### Density, band gap and maximum atomic spin moment in a set of crystals of space group R3

For 15 crystals of space group R3, the density, band gap and maximum atomic spin moment were calculated with PBE using VASP, and the results are given below.

```
crystal     density (g/cm³)  band gap (eV)  max. spin moment of an atom (μB)
Na3GdBr6               3.61          2.215                               6.8
MnFeP2O6               2.87          0.779                               4.3
FeRuSb2O6              6.33          0.000                               3.7
MnIn2FeO6              6.36          0.000                               3.6
CrAl3O6                4.20          2.390                               2.8
BaCo2AsPO8             4.78          0.000                               2.6
CoNi2WO6               7.24          0.000                               2.4
KNiP3O9                2.61          1.810                               1.7
FeNi2PO6               5.46          0.000                               1.5
Ni2CuTeO6              6.22          0.000                               1.4
Ti2Ni2N3F3             4.51          0.270                               1.4
LaRu2BiO6              8.51          0.000                               0.8
Sc2RuBiO6              6.42          0.000                               0.8
Cu2GeSnO6              6.27          0.000                               0.6
TiRu2BiO6              7.68          0.000                               0.5
```

LaRu2BiO6 has the highest density in the table, 8.51 g/cm³, and KNiP3O9 has the lowest, 2.61 g/cm³. The band gap and the density tend to move in opposite directions: a larger band gap usually goes with a lower density. An exception is CrAl3O6, whose band gap of 2.390 eV is larger than that of MnFeP2O6 (0.779 eV), while its density, 4.20 g/cm³, is higher than that of MnFeP2O6, 2.87 g/cm³. Taking the 3 crystals that contain bismuth separately, their mean density is 7.54 g/cm³, compared with 5.04 g/cm³ for the remaining crystals.

Band gaps calculated with PBE are usually smaller than measured ones.